We report the distance to the site's neighbours and change in volume per atom of 10 point defects in crystals that contain oxygen. All values were computed with PBEsol in VASP 6.6.1.

| crystal | crystal structure | defect | mean distance to neighbours (Å) | change in volume (%) |
|---|---|---|---|---|
| BaTi2PbO6 | I4mm | Sb-doped, cell of 40 atoms | 2.56 | 0.6 |
| LaCeO2 | R-3m | Y-doped, cell of 28 atoms | 2.39 | -1.4 |
| NaScO2 | I4_1/amd | Lu-doped, cell of 32 atoms | 2.24 | 1.6 |
| LiCoO2 | R-3m | Cd-doped, cell of 28 atoms | 2.21 | 6.8 |
| MgZnO2 | P3m1 | F-doped, cell of 36 atoms | 2.18 | 1.8 |
| AgO | P4_2/mmc | 6.25% Li | 2.05 | -2.1 |
| PbTiO3 | P4mm | 5.56% H | 2.04 | -2.9 |
| ZnO | Imm2 | 12.5% N, −4.5% biaxial strain in the (110) plane | 1.91 | -0.1 |
| SnSiO4 | Cmmm | 25% F, +0.8% biaxial strain in the (001) plane | 1.69 | 1.2 |
| NaNO3 | R-3c | 25% Si | 1.57 | 4.5 |

The change in volume per atom spans from -2.9 % for PbTiO3 with 5.56% H to 6.8 % for Cd-doped LiCoO2. No systematic dependence of the change in volume per atom on the distance to the site's neighbours appears in these data.